**Mean nearest-neighbour distance and density across crystals with the antifluorite structure that contain tellurium**

For this table we took 6 crystals with the antifluorite structure that contain tellurium and ran PET-MAD-S 1.6 calculations in UPET to get their mean nearest-neighbour distance and density. The mean atomic mass column came from the formulas, not from the calculations.

| crystal | mean nearest-neighbour distance (Å) | mean atomic mass (u) | density (g/cm³) |
|---|---|---|---|
| Rb2Te | 3.6895 | 99.5 | 3.21 |
| Li2Te | 2.8126 | 47.2 | 3.43 |
| Cs2Te | 3.8657 | 131.1 | 3.67 |
| Ag2Te | 2.9065 | 114.4 | 7.54 |
| Na2Te | 3.1465 | 57.9 | 3.00 |
| K2Te | 3.5307 | 68.6 | 2.52 |

We saw mean atomic mass follow mean nearest-neighbour distance in the main, so that a larger mean nearest-neighbour distance usually went with a higher mean atomic mass. One exception was K2Te against Ag2Te. K2Te had the larger mean nearest-neighbour distance (3.5307 Å against 2.9065 Å), yet its mean atomic mass was lower, 68.6 u against 114.4 u.

In the series Li2Te 2.8126 Å, Na2Te 3.1465 Å, K2Te 3.5307 Å, Rb2Te 3.6895 Å, Cs2Te 3.8657 Å, where only one element changed down a group, the mean nearest-neighbour distance went up each time. For mean nearest-neighbour distance, the range ran from 2.8126 Å for Li2Te up to 3.8657 Å for Cs2Te.